Calculated values of bulk modulus and volume per atom for crystals of three elements

The following table reports calculated bulk modulus and volume per atom for 10 crystals of three elements, obtained with MACE-MPA-0+D3(BJ) in MACE.

```
crystal   structure  bulk modulus (GPa)  volume per atom (Å³)
Cd2PbI6         R3m                14.6                  37.1
ZnSnTe2         R3m                28.1                  31.6
Ga2TeSe         R3m                32.1                  27.0
Sb4Te5Se       P2/m                35.5                  30.6
Zn3CdTe4      P-43m                49.4                  30.2
CaMg2As2      P-3m1                58.6                  22.7
Zn3Cd5S8         Cm                63.5                  22.9
Al3As2P        Imm2                94.2                  21.8
LuYO3          P3m1               162.3                  13.0
TiSi3O8        P2/m               273.6                   8.5
```

- In general, the volume per atom decreases as the bulk modulus increases, so that a higher bulk modulus mostly goes with a smaller volume per atom.
- Comparing Sb4Te5Se and Ga2TeSe shows a deviation from this behaviour, since Sb4Te5Se combines a higher bulk modulus (35.5 GPa against 32.1 GPa) with a volume per atom that is larger (30.6 Å³ against 27.0 Å³).
- Separating the 4 crystals that contain tellurium from the rest gives mean values of the bulk modulus of 36.3 GPa and 111.1 GPa, respectively.